Computed density and lattice parameter a for a set of crystals of space group I4/mcm

The table lists 6 crystals of space group I4/mcm with their density and lattice parameter a, calculated with BLYP in SIESTA. The mean atomic mass is not a calculated result. It follows from the formula.

| crystal | density (g/cm³) | a (Å) | mean atomic mass (u) |
|---|---|---|---|
| CaZrO3 | 4.3 | 5.76 | 36 |
| SrZrO3 | 5.1 | 5.88 | 45 |
| Zr2Ni | 7.0 | 6.57 | 80 |
| Zr2Rh | 7.6 | 6.60 | 95 |
| Hf2Rh | 12.5 | 6.50 | 153 |
| Ta2Rh | 14.4 | 6.37 | 155 |

The density of Ta2Rh, 14.4 g/cm³, is the highest density in the table. At the other end stands CaZrO3 with 4.3 g/cm³. Sorted by the density, the crystals stand in exactly the same order as sorted by the mean atomic mass. Mean density: 11.5 g/cm³ for the 3 crystals that contain rhodium, 5.5 g/cm³ for all others.